# Computed density and lattice parameter a for crystals with the Heusler structure that contain antimony

Calculations with AM05 in VASP provided the density and lattice parameter a of the 6 crystals with the Heusler structure that contain antimony listed here.

\begin{tabular}{lrr}
\hline
crystal & density (g/cm³) & a (Å) \\
\hline
KNa2Sb & 2.953 & 7.748 \\
KLi2Sb & 3.157 & 7.164 \\
KAg2Sb & 6.849 & 7.148 \\
VNi2Sb & 9.046 & 5.972 \\
MnNi2Sb & 9.219 & 5.962 \\
Ni2CuSb & 9.821 & 5.894 \\
\hline
\end{tabular}

In this set, Ni2CuSb has the smallest lattice parameter a, 5.894 Å, and KNa2Sb the largest, 7.748 Å. Without exception, the order of the crystals by lattice parameter a is the reverse of their order by density. Of the crystals in the table, 3 contain potassium. Their mean lattice parameter a is 7.353 Å, while the others average 5.943 Å.